The table reports lattice parameter a, formation energy and minimum direct gap for 6 crystals of space group P4/mmm that contain oxygen. These values were not measured but calculated, with vdW-DF-C09 in SIESTA. The mean atomic mass is not a result of the calculations but follows directly from the chemical formula.

```
crystal    mean atomic mass (u)  a (Å)  formation energy (eV/atom)  minimum direct gap (eV)
SrZr2SnO6                  48.5  4.137                       −3.13                    2.823
Ca2SO                      32.1  3.739                       −2.64                    2.183
Sr2SO                      55.8  3.989                       −2.58                    2.087
Ba2SO                      80.7  4.252                       −2.47                    1.587
MgZnO2                     30.4  3.013                       −2.29                    2.802
Mg2SO                      24.2  3.422                       −1.98                    3.103
```

Crystals with a larger minimum direct gap tend to have a lower mean atomic mass. One deviation is seen for SrZr2SnO6 compared with Ca2SO: the minimum direct gap is larger for SrZr2SnO6 (2.823 eV) than for Ca2SO (2.183 eV), whereas the mean atomic mass of SrZr2SnO6 (48.5 u) is higher than that of Ca2SO (32.1 u). The largest minimum direct gap in the table is found for Mg2SO (3.103 eV), and the smallest minimum direct gap for Ba2SO (1.587 eV). A steady decline in the minimum direct gap is observed when a single element is replaced by its heavier group homologues (Mg2SO 3.103 eV, Ca2SO 2.183 eV, Sr2SO 2.087 eV, Ba2SO 1.587 eV).